Record of shear modulus, lattice parameter a, longitudinal speed of sound and band gap for crystals with the cubic perovskite structure

The table below lists the shear modulus, lattice parameter a, longitudinal speed of sound and band gap of 9 crystals with the cubic perovskite structure, all calculated with LDA in Quantum ESPRESSO 7.5.

| crystal | shear modulus (GPa) | a (Å) | longitudinal speed of sound (km/s) | band gap (eV) |
|---|---|---|---|---|
| RbCaCl3 | 15 | 5.215 | 4.4 | 4.82 |
| LiPbH3 | 22 | 3.690 | 3.3 | 0.00 |
| RbAgF3 | 22 | 4.261 | 4.6 | 0.00 |
| BaLiH3 | 46 | 3.900 | 5.1 | 2.01 |
| LiSrH3 | 55 | 3.698 | 6.2 | 1.51 |
| BaZrO3 | 104 | 4.154 | 7.0 | 3.18 |
| BaNbO3 | 105 | 4.049 | 7.0 | 0.00 |
| PbGeO3 | 123 | 3.805 | 6.0 | 0.00 |
| SiPbO3 | 140 | 3.673 | 6.7 | 1.89 |

At the top of the range for shear modulus stood SiPbO3 with 140 GPa, and at the bottom stood RbCaCl3 with 15 GPa. A higher shear modulus tended to go with a higher longitudinal speed of sound in this table. One case ran the other way: PbGeO3, with the higher shear modulus (123 GPa against 104 GPa for BaZrO3), had a longitudinal speed of sound of 6.0 km/s, lower than the 7.0 km/s of BaZrO3. The mean shear modulus was 118 GPa among the 4 crystals that contain oxygen and 32 GPa among the rest.